For a first look at crystals that contain antimony, the table shows the density and volume per atom of 14 of them, as calculated with PBEsol in Quantum ESPRESSO 7.5. You do not need a calculation for the mean atomic mass: it comes straight from the formula.

| crystal | density (g/cm³) | mean atomic mass (u) | volume per atom (Å³) |
|---|---|---|---|
| FeOsSb3As (Pm) | 9.9 | 114.4 | 19.221 |
| Ag6SbAsO8 (P23) | 6.9 | 60.7 | 14.612 |
| Cd3Sb2 (Pn-3m) | 6.4 | 116.2 | 30.168 |
| InBSb2 (P-4m2) | 6.1 | 92.3 | 25.298 |
| BaSb2 (C2/m) | 6.0 | 127.0 | 35.255 |
| Na2Sb4O11 (R-3c) | 5.8 | 41.7 | 12.005 |
| GaIn2Sb3 (Imm2) | 5.7 | 110.8 | 32.416 |
| GaIn3Sb2As2 (Cm) | 5.6 | 100.9 | 29.773 |
| NbCd2SbAs4 (Pmm2) | 5.6 | 92.4 | 27.634 |
| B2SbN (P3m1) | 5.5 | 39.3 | 11.785 |
| In3SbP2 (P3m1) | 5.2 | 88.0 | 28.214 |
| Na2NbSbO6 (P4/mmm) | 4.9 | 35.7 | 12.188 |
| NaLi2Sb (Heusler) | 3.4 | 39.7 | 19.356 |
| Na3Sb (I4/mmm) | 3.1 | 47.7 | 25.897 |

There is a tendency here: a larger volume per atom usually goes along with a higher mean atomic mass. In3SbP2 and FeOsSb3As go against this. With 28.214 Å³, In3SbP2 has the larger volume per atom (for FeOsSb3As it is 19.221 Å³), but the mean atomic mass of In3SbP2, 88.0 u, is lower than that of FeOsSb3As, 114.4 u. The crystals that contain oxygen, 3 in all, have a mean volume per atom of 12.935 Å³, while the other crystals have a mean of 25.911 Å³. For FeOsSb3As, the volume per atom is 19.221 Å³ and the mean atomic mass is 114.4 u. For NaLi2Sb, the volume per atom is close at 19.356 Å³, but the mean atomic mass is clearly different at 39.7 u.